## Computed density of states near the Fermi level and density for a set of crystals of space group P-3m1 that contain sulfur

Calculations with LDA in GPAW give the density of states near the Fermi level and density of the 8 crystals of space group P-3m1 that contain sulfur listed below.

| crystal | DOS within 0.2 eV of the Fermi level (states/eV per atom) | density (g/cm³) |
|---|---|---|
| Ga2Ge2S5 | 0.1 | 4.51 |
| LiFeS2 | 0.9 | 3.93 |
| LiTiS2 | 0.5 | 3.33 |
| NbSeS | 0.9 | 5.80 |
| Ba2TiSbS6 | 0.2 | 4.59 |
| ReSeS | 0.6 | 9.42 |
| Nb2CS2 | 0.3 | 5.78 |
| LiVS2 | 0.4 | 3.66 |

The density of states near the Fermi level does not follow the density in any clear way within this set. For NbSeS and Nb2CS2, the densities almost match at 5.80 g/cm³ and 5.78 g/cm³, yet the densities of states near the Fermi level are clearly apart, 0.9 states/eV per atom against 0.3 states/eV per atom.